Densities of states near the Fermi level of crystals of space group R-3m, calculated values

The table lists the densities of states near the Fermi level of 6 crystals of space group R-3m, calculated with LDA (VWN) in FLEUR. The crystal structures had been relaxed beforehand with rVV10. Mean atomic mass is included as a quantity fixed by the formula, independent of the calculations.

```
crystal,mean atomic mass (u),DOS within 0.2 eV of the Fermi level (states/eV per atom)
In3Ge2,98,0.49
Ga3Ge2,71,0.45
PbS2,90,0.52
Ga2GeTe4,103,0.43
Ge2Pb3,153,0.52
Ge2Sn3,100,0.54
```

No clear relation between density of states near the Fermi level and mean atomic mass is evident in this table.